**The electron–phonon coupling constant and basal-plane product of resistivity and mean free path of crystals that contain zirconium from calculations**

This table gives calculated electron–phonon coupling constant and basal-plane product of resistivity and mean free path for 11 crystals that contain zirconium. All values come from PBEsol calculations that we run in the unnamed plane-wave code.

| crystal | electron–phonon coupling λ | basal-plane product of resistivity and mean free path (×10⁻¹⁶ Ω m²) |
|---|---|---|
| ZrNbCN (R3m) | 0.695 | 8.031 |
| Zr3CN2 (I4/mmm) | 0.477 | 8.858 |
| ZrHfAlN3 (I4mm) | 0.531 | 9.700 |
| Zr2TiIn (P4/mmm) | 0.668 | 10.593 |
| ZrTi (P-3m1) | 0.743 | 14.449 |
| Zr2PdSb3 (P-4m2) | 0.454 | 14.605 |
| Zr2CuSb3 (P-4m2) | 0.454 | 15.745 |
| ZrAs (NiAs type) | 0.405 | 19.514 |
| ZrTaCN (P3m1) | 0.330 | 24.969 |
| Zr2HfC3 (P-3m1) | 0.175 | 31.071 |
| ZrWC2 (P-6m2) | 0.294 | 36.312 |

The largest electron–phonon coupling constant we find is that of ZrTi, 0.743, and the smallest electron–phonon coupling constant is that of Zr2HfC3, 0.175. Most crystals follow one pattern here: the larger the electron–phonon coupling constant, the smaller the basal-plane product of resistivity and mean free path. Compared with Zr3CN2, ZrTi goes against the trend. It has a larger electron–phonon coupling constant, 0.743 instead of 0.477, and still its basal-plane product of resistivity and mean free path of 14.449 ×10⁻¹⁶ Ω m² is larger than the 8.858 ×10⁻¹⁶ Ω m² of Zr3CN2.